# Crystals of three elements compared by mean nearest-neighbour distance and density

Here we compare mean nearest-neighbour distance and density for 14 crystals of three elements. The values come from calculations with LDA, run in VASP. The calculations do not give the mean atomic mass. It follows directly from the formula.

```
crystal   structure  mean nearest-neighbour distance (Å)  mean atomic mass (u)  density (g/cm³)
La2CeIr9        R3m                               2.7311                   179            16.79
Ta2NbGe3      P-3m1                               2.5810                   112            10.80
CoSb6S2       P-62m                               2.8077                    95             7.16
TiNbC2       P4/mmm                               2.1722                    41             6.62
ZnSnO3         C2/m                               1.9391                    46             6.48
Ga2SeO2      I4/mmm                               2.1821                    50             6.45
SiPbAs2        P3m1                               2.5116                    96             6.10
NiPdSi4      P4/mmm                               2.3657                    46             5.39
ZrHfS4        P-6m2                               2.5419                    66             5.32
Si5Sn6C        P3m1                               2.4518                    72             4.85
ScGaN2         P3m1                               1.9671                    36             4.75
Sc2Ge2O5      P-3m1                               2.1693                    35             4.66
B2AsP         P-4m2                               1.9846                    32             4.29
Li6CdCl8      Fm-3m                               2.5187                    29             2.85
```

Crystals with a higher mean atomic mass mostly have a higher density as well. The trend is not strict. Not every crystal fits. Si5Sn6C has a higher mean atomic mass than TiNbC2 (72 u against 41 u), but a lower density (4.85 g/cm³ against 6.62 g/cm³). More room per atom explains the result. Si5Sn6C has a volume per atom of 24.69 Å³, while TiNbC2 has 10.33 Å³. So Si5Sn6C is less dense, although its atoms are heavier. Density is mass over volume per atom. Look also at ZrHfS4 and ZnSnO3. With 66 u, ZrHfS4 has the higher mean atomic mass of the two, while ZnSnO3 has 46 u. In density, though, ZrHfS4 comes out lower, with 5.32 g/cm³ against 6.48 g/cm³ for ZnSnO3. The volume per atom of ZrHfS4 is 20.69 Å³. For ZnSnO3 it is 11.89 Å³. This difference is the reason ZrHfS4 is less dense, even with its heavier atoms. Density is mean atomic mass divided by volume per atom. At the top of the range is La2CeIr9, with the highest density: 16.79 g/cm³. At the bottom is Li6CdCl8, with 2.85 g/cm³.

Usually, LDA gives slightly smaller volumes than measured. As a result, densities are slightly too high.